Project table of crystals of space group I4/mmm with minimum optical phonon frequency, maximum zone-centre phonon frequency without LO shift, Poisson's ratio and shear modulus

Below are calculated minimum optical phonon frequency, maximum zone-centre phonon frequency without LO shift, Poisson's ratio and shear modulus for 6 crystals of space group I4/mmm. The method throughout is GFN1-xTB, and the code is tblite.

```
crystal   min. optical phonon at Γ (cm⁻¹)  max. phonon at Γ, no LO shift (cm⁻¹)  Poisson's ratio  shear modulus (GPa)
ZnPb4Se5                             22.2                                   169             0.33                29.74
CdPb4Se5                             22.0                                   171             0.32                30.21
Nb7V                                 90.2                                   209             0.35                41.60
Ge                                   59.2                                   231             0.32                26.72
Cu3AuCl4                             21.6                                   253             0.41                15.17
C                                   758.3                                  1353             0.16               429.71
```

There is a rough trend in the table: a higher shear modulus mostly comes with a higher minimum optical phonon frequency. Take CdPb4Se5 (shear modulus 30.21 GPa, minimum optical phonon frequency 22.0 cm⁻¹) and Ge (shear modulus 26.72 GPa, minimum optical phonon frequency 59.2 cm⁻¹). The first has the higher shear modulus, but its minimum optical phonon frequency is lower, which goes against the trend. No crystal in the table has a shear modulus above that of C (429.71 GPa) or below that of Cu3AuCl4 (15.17 GPa).